The table below lists the degree of spin polarisation near the Fermi level and Fermi velocity of 10 crystals that contain copper, calculated with PBEsol in GPAW. The calculations were performed on structures that had been relaxed with PBE beforehand. Unlike the other columns, the mean atomic mass is not a result of the calculations but is obtained from the formula of each crystal.

```json
[
  {"crystal": "CoCu", "structure": "NiAs type", "degree of spin polarisation (%)": 66.42, "mean Fermi velocity (×10⁵ m/s)": 3.17, "mean atomic mass (u)": 61.24},
  {"crystal": "CoCu", "structure": "WC type", "degree of spin polarisation (%)": 67.01, "mean Fermi velocity (×10⁵ m/s)": 3.17, "mean atomic mass (u)": 61.24},
  {"crystal": "CoCu", "structure": "I4_1/amd", "degree of spin polarisation (%)": 66.09, "mean Fermi velocity (×10⁵ m/s)": 2.88, "mean atomic mass (u)": 61.24},
  {"crystal": "CoNiCu2", "structure": "P2/m", "degree of spin polarisation (%)": 64.75, "mean Fermi velocity (×10⁵ m/s)": 2.51, "mean atomic mass (u)": 61.18},
  {"crystal": "CoNiCu", "structure": "P3m1", "degree of spin polarisation (%)": 68.13, "mean Fermi velocity (×10⁵ m/s)": 2.93, "mean atomic mass (u)": 60.39},
  {"crystal": "Fe2CoCu", "structure": "P2/m", "degree of spin polarisation (%)": 53.18, "mean Fermi velocity (×10⁵ m/s)": 2.92, "mean atomic mass (u)": 58.54},
  {"crystal": "ZnCuO2", "structure": "P-4m2", "degree of spin polarisation (%)": 38.75, "mean Fermi velocity (×10⁵ m/s)": 1.90, "mean atomic mass (u)": 40.23},
  {"crystal": "Co3Cu", "structure": "Cu3Au type", "degree of spin polarisation (%)": 74.08, "mean Fermi velocity (×10⁵ m/s)": 2.84, "mean atomic mass (u)": 60.09},
  {"crystal": "CoCuPt", "structure": "P3m1", "degree of spin polarisation (%)": 62.49, "mean Fermi velocity (×10⁵ m/s)": 3.56, "mean atomic mass (u)": 105.85},
  {"crystal": "MnCuTe2", "structure": "P-3m1", "degree of spin polarisation (%)": 18.63, "mean Fermi velocity (×10⁵ m/s)": 4.72, "mean atomic mass (u)": 93.42}
]
```

Within this set, the degree of spin polarisation near the Fermi level offers no reliable guide to the Fermi velocity. The highest degree of spin polarisation near the Fermi level in the table belongs to Co3Cu, with 74.08 %. At the other end of the range lies MnCuTe2, with 18.63 %.